My calculations with r2SCAN+D3(BJ) in the unnamed code gave the mean nearest-neighbour distance, band gap and formation energy of the 12 crystals of space group R3m that contain carbon shown in the table. The column with the mean atomic mass only depends on the formula, so it is not a calculated result.

```
crystal    mean nearest-neighbour distance (Å)  band gap (eV)  mean atomic mass (u)  formation energy (eV/atom)
ZrSi4C5                                   1.91            0.9                    26                     −0.2174
In4TeSeC2                                 2.34            0.0                    86                      0.2944
Lu4TeSeC2                                 2.37            0.3                   116                     −0.7393
HfTiC                                     2.16            0.0                    79                     −0.7578
Si4GeC5                                   1.89            2.1                    25                     −0.2310
Tl4TeSeC2                                 2.42            0.0                   131                      0.7924
TeCO                                      1.41            3.1                    52                     −0.1454
CSO                                       1.29            5.1                    20                     −0.6016
SiC                                       1.88            2.4                    20                     −0.3786
Si4SnC5                                   1.89            1.1                    29                     −0.0448
Sc4TeSeC2                                 2.27            0.7                    51                     −0.7622
SeCO                                      1.34            4.3                    36                     −0.3748
```

In general I found that a larger mean nearest-neighbour distance goes together with a smaller band gap, but not in every case. I noticed at least one case that does not fit. With 2.37 Å, the mean nearest-neighbour distance of Lu4TeSeC2 is larger than the 2.16 Å of HfTiC, but the band gap of Lu4TeSeC2 is larger, at 0.3 eV against 0.0 eV. At the top of the range for mean nearest-neighbour distance is Tl4TeSeC2 with 2.42 Å, and at the bottom is CSO with 1.29 Å.